For 11 potassium-doped crystals, the substitution energy and density of states near the Fermi level were computed with PBEsol using VASP, and the results are collected in the following table.

<table>
<tr><th>crystal</th><th>crystal structure</th><th>defect</th><th>substitution energy (eV)</th><th>DOS within 0.4 eV of the Fermi level (states/eV per atom)</th></tr>
<tr><td>RbFe2As2</td><td>I4/mmm</td><td>K-doped, cell of 25 atoms</td><td>0.0</td><td>0.8</td></tr>
<tr><td>CsMn2P2</td><td>I4/mmm</td><td>K-doped, cell of 25 atoms</td><td>0.2</td><td>0.7</td></tr>
<tr><td>CsOs2O6</td><td>Fd-3m</td><td>K-doped, cell of 36 atoms</td><td>0.4</td><td>0.6</td></tr>
<tr><td>BaSrSi4</td><td>P2/m</td><td>K-doped, cell of 24 atoms</td><td>1.4</td><td>0.3</td></tr>
<tr><td>SrCu4As2</td><td>R-3m</td><td>K-doped, cell of 28 atoms</td><td>1.5</td><td>0.2</td></tr>
<tr><td>Ba2SrSi6</td><td>P-1</td><td>K-doped, cell of 36 atoms</td><td>1.5</td><td>0.3</td></tr>
<tr><td>BaFe2AsP</td><td>I4mm</td><td>K-doped, cell of 25 atoms</td><td>1.5</td><td>0.8</td></tr>
<tr><td>SrGa2</td><td>P6/mmm</td><td>K-doped, cell of 24 atoms</td><td>1.6</td><td>0.5</td></tr>
<tr><td>LaAu</td><td>Cmcm</td><td>K-doped, cell of 24 atoms</td><td>1.6</td><td>0.8</td></tr>
<tr><td>SrPtSi</td><td>P2_13</td><td>K-doped, cell of 24 atoms</td><td>1.7</td><td>0.3</td></tr>
<tr><td>SrRuO3</td><td>Imma</td><td>K-doped, cell of 30 atoms</td><td>3.0</td><td>0.6</td></tr>
</table>

The substitution energies and densities of states near the Fermi level in the table show no consistent connection. The 6 crystals that contain strontium have a mean substitution energy of 1.8 eV, against 0.7 eV for the rest. The defect energies are for neutral defects, with atoms exchanged with the pure elements.